Films that contain nitrogen compared by minimum direct gap and surface energy

For 16 films that contain nitrogen the table gives minimum direct gap and surface energy, each value calculated at the r2SCAN level with GPAW 26.7.0.

| crystal | crystal structure | film | minimum direct gap (eV) | surface energy (J/m²) |
|---|---|---|---|---|
| BaCSNCl(010) | P2_1/m | 4.6 Å | 4.654 | 0.232 |
| Ge2SnN4(010) | P2_1/m | 8.0 Å | 0.496 | 1.961 |
| BN(110) | zinc blende | 6.4 Å | 3.206 | 3.009 |
| AlN(110) | zinc blende | 15.5 Å | 3.574 | 2.523 |
| Hf2N2O(101) | I4/mmm | 3.7 Å | 3.784 | 1.104 |
| Sc3InN4(100) | I4/mmm | 4.5 Å | 1.663 | 1.182 |
| AlBN2(11-20) | P3m1 | 5.7 Å | 2.895 | 0.697 |
| Ge2N2O(110) | Cmc2_1 | 4.9 Å | 2.652 | 1.479 |
| KH2N(100) | P4_2/ncm | 12.4 Å | 2.540 | 0.144 |
| Al2AsN(010) | Cm | 8.9 Å | 0.879 | 0.487 |
| ZnGeN2(11-20) | R3m | 9.6 Å | 0.510 | 1.339 |
| InN(11-20) | wurtzite | 7.1 Å | 0.794 | 1.512 |
| AlB3P2N2(010) | Cm | 4.6 Å | 0.800 | 0.919 |
| InAlN2(11-20) | R3m | 9.9 Å | 1.317 | 1.571 |
| NaNO2(100) | Imm2 | 8.9 Å | 2.779 | 0.256 |
| Si2N2O(010) | Cmc2_1 | 5.5 Å | 3.363 | 2.241 |

Sorting by minimum direct gap leaves the surface energies scattered, so for this set there is no clear link between them. If you run down the column, BN(110) has the highest surface energy at 3.009 J/m², and KH2N(100) has the lowest at 0.144 J/m².